# Mean nearest-neighbour distance, Poisson's ratio and elastic constant C11, crystals of space group I4mm

Calculated with MACE-MPA-0+D3(BJ) in MACE: mean nearest-neighbour distance, Poisson's ratio and elastic constant C11 for 11 crystals of space group I4mm.

| crystal | mean nearest-neighbour distance (Å) | Poisson's ratio | C11 (GPa) |
|---|---|---|---|
| Sr3HfGeO7 | 2.10 | 0.25 | 269.6 |
| Na2InAgO2 | 2.13 | 0.40 | 82.6 |
| Sc3AlGaN5 | 2.13 | 0.23 | 417.9 |
| BaLaGaO4 | 2.16 | 0.31 | 203.2 |
| Sr3HfSnO7 | 2.18 | 0.26 | 272.7 |
| MgSn7O8 | 2.19 | 0.33 | 97.6 |
| ZnSn7O8 | 2.20 | 0.34 | 93.1 |
| Y2Sc4InN7 | 2.23 | 0.20 | 380.2 |
| ScBiSeO2 | 2.36 | 0.38 | 164.1 |
| ScBiTeO2 | 2.39 | 0.32 | 154.9 |
| Ba2Ca2BiAsS | 2.96 | 0.29 | 87.2 |

- The Poisson's ratio of Na2InAgO2, 0.40, is the highest in the table. That of Y2Sc4InN7, 0.20, is the lowest.
- A higher Poisson's ratio generally goes with a lower elastic constant C11 here, though not in every case.
- One exception: the Poisson's ratio of ScBiSeO2 is higher than that of Ba2Ca2BiAsS, 0.38 against 0.29, yet its elastic constant C11, 164.1 GPa, is higher than 87.2 GPa.